## Table of maximum atomic spin moment and gap between filled and empty levels for point defects in crystals that contain iron

Below are 8 point defects in crystals that contain iron with their maximum atomic spin moment and gap between filled and empty levels. All values are calculated, with HSE06 in VASP 6.6.1. I had relaxed the crystal structures with PBEsol before these calculations.

```
crystal    crystal structure                                             defect  max. spin moment of an atom (μB)  gap between filled and empty levels (eV)
FeF2                P4_2/mnm                        F vacancy, cell of 23 atoms                             3.793                                     1.640
LaFeBi2O6                 R3  Fe-on-Bi antisite (site 1 of 2), cell of 30 atoms                             4.207                                     2.198
FeSi                   P2_13                                              25% P                             1.185                                     0.097
Li2AlFeO4             Pmn2_1                Fe-on-Al antisite, cell of 32 atoms                             4.150                                     3.756
CaFeP2O7                 P-1          O vacancy (site 7 of 7), cell of 43 atoms                             3.746                                     3.359
La3FeO6                   R3                                            16.7% N                             3.421                                     2.388
KFeSe2                  C2/c                         Cd-doped, cell of 32 atoms                             3.551                                     0.166
FeS2                    Pa-3                                            12.5% P                             0.387                                     0.000
```

Where the gap between filled and empty levels is larger, the maximum atomic spin moment tends to be larger too. I note the O vacancy in CaFeP2O7 and the Fe-on-Bi antisite in LaFeBi2O6 as one departure from the rule. The gap between filled and empty levels of the O vacancy in CaFeP2O7 (3.359 eV) is larger than that of the Fe-on-Bi antisite in LaFeBi2O6 (2.198 eV), and still its maximum atomic spin moment, 3.746 μB, is smaller than 4.207 μB. The tendency likewise fails for La3FeO6 with 16.7% N and the F vacancy in FeF2. With 2.388 eV, La3FeO6 with 16.7% N has the larger gap between filled and empty levels of the two (the F vacancy in FeF2: 1.640 eV), and still its maximum atomic spin moment of 3.421 μB is smaller than the 3.793 μB of the F vacancy in FeF2. Separating out the 4 crystals that contain oxygen gives a mean gap between filled and empty levels of 2.925 eV for them and 0.476 eV for the rest. The gap between filled and empty levels of the Fe-on-Al antisite in Li2AlFeO4, 3.756 eV, is the largest in the table, and that of FeS2 with 12.5% P, 0.000 eV, is the smallest.